Calculations with PBEsol, run in Quantum ESPRESSO, gave the distance to the site's neighbours and change in volume per atom of 13 point defects in crystals that contain lead, which are listed in the table.

<table>
<tr><th>crystal</th><th>crystal structure</th><th>defect</th><th>mean distance to neighbours (Å)</th><th>change in volume (%)</th></tr>
<tr><td>Ga2PbO4</td><td>Ama2</td><td>12.5% Br</td><td>2.57</td><td>15.96</td></tr>
<tr><td>Si5PbC6</td><td>P3m1</td><td>16.7% N</td><td>1.84</td><td>7.19</td></tr>
<tr><td>TiNbPb2O6</td><td>P4/mmm</td><td>16.7% N</td><td>2.07</td><td>2.93</td></tr>
<tr><td>Na2CdPb</td><td>F-43m</td><td>Sn-doped, cell of 32 atoms</td><td>3.27</td><td>1.72</td></tr>
<tr><td>Si3Pb</td><td>R3m</td><td>8.33% As</td><td>2.63</td><td>0.96</td></tr>
<tr><td>Si2PbC3</td><td>P3m1</td><td>Ga-doped, cell of 36 atoms</td><td>2.07</td><td>0.87</td></tr>
<tr><td>PbF2</td><td>Immm</td><td>6.25% O, +1.6% biaxial strain in the (110) plane</td><td>2.47</td><td>-1.00</td></tr>
<tr><td>Pb4SeS3</td><td>R-3m</td><td>6.25% Au</td><td>2.85</td><td>-1.60</td></tr>
<tr><td>Pb3SeS2</td><td>P-3m1</td><td>16.7% Sb</td><td>2.86</td><td>-1.72</td></tr>
<tr><td>WPb2O5</td><td>C2/m</td><td>12.5% Sb</td><td>2.32</td><td>-1.94</td></tr>
<tr><td>SnPbF4</td><td>C222_1</td><td>Al-doped, cell of 24 atoms</td><td>1.71</td><td>-2.23</td></tr>
<tr><td>PbS</td><td>rock salt</td><td>Mo-doped, cell of 32 atoms</td><td>2.55</td><td>-2.38</td></tr>
<tr><td>Pb5Te4Se</td><td>R-3m</td><td>20% Al</td><td>2.92</td><td>-6.61</td></tr>
</table>

No clear connection between the change in volume per atom and the distance to the site's neighbours was found in this set. Averaged over the 3 crystals that contain oxygen, the change in volume per atom was 5.65 %. For the other crystals, the mean was -0.48 %.